Let me start with what is in the table: 8 crystals of space group Cm and their mean nearest-neighbour distance, Poisson's ratio and minimum optical phonon frequency, each value from a MACE calculation with MACE-MPA-0.

```
crystal,mean nearest-neighbour distance (Å),Poisson's ratio,min. optical phonon at Γ (cm⁻¹)
Cd6TeSe5,2.710,0.345,28.6
Al3B3Bi2SbAs3,2.254,0.309,70.6
Si2Ge2Sn,2.452,0.304,63.9
Al4In2Sb3As3,2.572,0.304,38.3
Al4GaSb5,2.685,0.293,56.1
Si10GePb,2.386,0.285,54.1
TaNb3As4,2.616,0.261,105.1
MgTiSe3,2.538,0.256,28.5
```

Nothing in the table has a Poisson's ratio above that of Cd6TeSe5, 0.345, or below that of MgTiSe3, 0.256. There is no obvious connection in this table between the mean nearest-neighbour distance of a crystal and its Poisson's ratio.